# On the mean nearest-neighbour distance and formation energy of crystals of space group Cm

The following table gives the calculated mean nearest-neighbour distance and formation energy of 14 crystals of space group Cm. The calculations were carried out with MACE-MPA-0 in MACE. The column of mean atomic masses is derived from the formulae and does not depend on the calculations.

```
crystal        mean nearest-neighbour distance (Å)  mean atomic mass (u)  formation energy (eV/atom)
Ge2Sb2Te3Se2                                  2.71                   103                       -0.13
Hg4Se3S                                       2.67                   134                       -0.19
Cd4Se3S                                       2.64                    90                       -0.64
MnCoPd2                                       2.64                    82                       -0.03
Ga3In2As3P2                                   2.47                    73                       -0.31
GaCuHg2Se3S                                   2.46                   100                       -0.34
Ga3As2P                                       2.42                    65                       -0.38
Y3AlGaN5                                      2.15                    43                       -1.15
CaZrO3                                        2.11                    36                       -3.32
MgZn2HgO4                                     2.03                    52                       -1.52
GaBiO3                                        1.98                    65                       -1.70
ScAl4Ga3N8                                    1.92                    30                       -1.11
LuGa3O6                                       1.91                    48                       -2.44
Si4GeSn2PbO16                                 1.85                    37                       -2.04
```

In general, a larger mean nearest-neighbour distance is accompanied by a higher formation energy, although the relation is not strict. Comparison of CaZrO3 with ScAl4Ga3N8 shows a departure from this pattern. The mean nearest-neighbour distance of CaZrO3 is larger (2.11 Å compared with 1.92 Å), whereas its formation energy is lower (-3.32 eV/atom compared with -1.11 eV/atom).

A similar exception is presented by Cd4Se3S relative to GaCuHg2Se3S. The mean nearest-neighbour distance of Cd4Se3S is larger (2.64 Å against 2.46 Å), while its formation energy is lower, with -0.64 eV/atom compared with -0.34 eV/atom. For ScAl4Ga3N8 and LuGa3O6 the mean nearest-neighbour distance is practically the same, 1.92 Å against 1.91 Å. The formation energy, however, is -1.11 eV/atom in the one case and -2.44 eV/atom in the other. The largest mean nearest-neighbour distance in the table is found for Ge2Sb2Te3Se2 (2.71 Å), and the smallest mean nearest-neighbour distance for Si4GeSn2PbO16 (1.85 Å).